## A comparison of work function and density of states near the Fermi level in films that contain zirconium

In the following table, 9 films that contain zirconium are compared by their work function and density of states near the Fermi level. These values come from calculations with PBE in CP2K. Before these calculations, the crystal structures were relaxed with PBEsol, which is another method.

| crystal | crystal structure | film | work function (eV) | DOS within 0.2 eV of the Fermi level (states/eV per atom) |
|---|---|---|---|---|
| ZrTa2C3(10-10) | P-3m1 | 8.3 Å | 4.59 | 0.3 |
| ZrWTe8(110) | P422 | 13.7 Å | 3.97 | 0.4 |
| ZrTaC2(11-20) | R-3m | 9.6 Å | 3.61 | 0.4 |
| ZrCuSiAs(100) | P4/nmm | 9.1 Å | 4.55 | 0.4 |
| ZrHfCN(010) | P2_1/m | 6.5 Å | 3.34 | 0.5 |
| Zr2SeC(11-20) | R-3m | 6.9 Å | 3.49 | 0.5 |
| ZrHfMo2C4(010) | C2/m | 6.3 Å | 3.75 | 0.5 |
| ZrHfN(100) | Pmn2_1 | 4.9 Å | 3.42 | 0.9 |
| ScZrCu2(110) | P4/mmm | 9.0 Å | 3.60 | 1.2 |

Crystals with a larger work function mostly have a lower density of states near the Fermi level, although this is a tendency and not a strict rule. ScZrCu2(110) and ZrHfCN(010) go against this tendency. ScZrCu2(110) has the larger work function of the two (3.60 eV against 3.34 eV), but its density of states near the Fermi level (1.2 states/eV per atom) is higher than that of ZrHfCN(010) (0.5 states/eV per atom). Of the crystals in the table, ZrTa2C3(10-10) has the largest work function, at 4.59 eV, and ZrHfCN(010) has the smallest work function, at 3.34 eV. For the crystals that contain hafnium, 3 in total, the mean work function is 3.50 eV. For the rest it is 3.97 eV. ZrTaC2(11-20) and ScZrCu2(110) are almost equal in work function, at 3.61 eV and 3.60 eV, yet they differ clearly in density of states near the Fermi level, which is 0.4 states/eV per atom for ZrTaC2(11-20) and 1.2 states/eV per atom for ScZrCu2(110).